Calculations with r2SCAN+rVV10, carried out in VASP, gave the shear modulus and Poisson's ratio of 12 crystals that contain niobium shown in the table.

| crystal | structure | shear modulus (GPa) | Poisson's ratio |
|---|---|---|---|
| Nb6AuPt | Pm-3 | 85.1 | 0.32 |
| NbRu3 | Cu3Au type | 139.5 | 0.30 |
| NbO | Pm-3m | 161.3 | 0.25 |
| NbC | rock salt | 207.1 | 0.23 |
| KNbO3 | cubic perovskite | 127.6 | 0.24 |
| Hf3NbO8 | Pm-3m | 121.4 | 0.31 |
| Nb3Au | Pm-3n | 68.8 | 0.34 |
| NbFeSb | half-Heusler | 90.6 | 0.29 |
| Nb3Pt | Pm-3n | 90.5 | 0.32 |
| NbIr3 | Cu3Au type | 221.4 | 0.24 |
| NbB2 | P6/mmm | 204.0 | 0.22 |
| RbNbO3 | cubic perovskite | 130.4 | 0.23 |

On the whole, the Poisson's ratio and the shear modulus moved in opposite directions: crystals whose Poisson's ratio was higher mostly had a lower shear modulus. For NbRu3 and KNbO3, the relation was reversed: NbRu3 had the higher Poisson's ratio (0.30, compared with 0.24), yet its shear modulus (139.5 GPa) was higher than that of KNbO3 (127.6 GPa).